## Results on densities of states near the Fermi level for crystals of space group Imm2

For 11 crystals of space group Imm2, densities of states near the Fermi level were calculated with Quantum ESPRESSO at the rev-vdW-DF2 level, and the results are collected below. As for the mean atomic mass, it is given by the formula rather than computed. Calculations of this kind do not show whether all of these crystals can be made, and some exist only on paper.

```
crystal      DOS within 0.2 eV of the Fermi level (states/eV per atom)  mean atomic mass (u)
Si3C2                                                             0.14                  21.7
Si2SnC3                                                           0.27                  35.2
Si4Ge2SnC3                                                        0.17                  41.2
TaSi2C3                                                           0.22                  45.5
Ge3C2                                                             0.16                  48.4
Si4Ge2PbC3                                                        0.18                  50.1
SnC                                                               0.26                  65.4
Sn3C2                                                             0.43                  76.0
AlPd3Pb2Br2                                                       0.35                 115.1
AlPd3Pb2I2                                                        0.33                 126.8
AlPt3Pb2I2                                                        0.39                 160.1
```

Where the mean atomic mass is higher, the density of states near the Fermi level is usually higher too. The trend does not hold for Ge3C2 and Si2SnC3. Although Ge3C2 has the higher mean atomic mass (48.4 u against 35.2 u), its density of states near the Fermi level is lower: 0.16 states/eV per atom against 0.27 states/eV per atom. Along Si3C2 0.14 states/eV per atom, Ge3C2 0.16 states/eV per atom, Sn3C2 0.43 states/eV per atom, one element is replaced by the next one down its group, and the density of states near the Fermi level goes up at each step.